For 8 crystals that contain hydrogen I have computed the volumes per atom with PBE, using VASP. The results are collected in the table below. The mean atomic mass is derived from the formula of each crystal and not from the calculations.

```
crystal          volume per atom (Å³)  mean atomic mass (u)
H2Se (Cmcm)                     24.95                 27.00
Ca3H2C (P4/mmm)                 16.78                 22.38
DyGaH4 (P6/mmm)                 10.21                 39.38
LiH (NiAs type)                  7.32                  3.97
Al3H (Pm)                       15.50                 20.49
Zr4H (Im-3m)                    19.82                 73.18
Ta4H3 (P222)                    11.52                103.83
DyAgH2 (P1)                     13.19                 68.10
```

No crystal in the table exceeds H2Se in volume per atom (24.95 Å³), and none falls below LiH (7.32 Å³). For these crystals, mean atomic mass and volume per atom seem to vary independently of one another.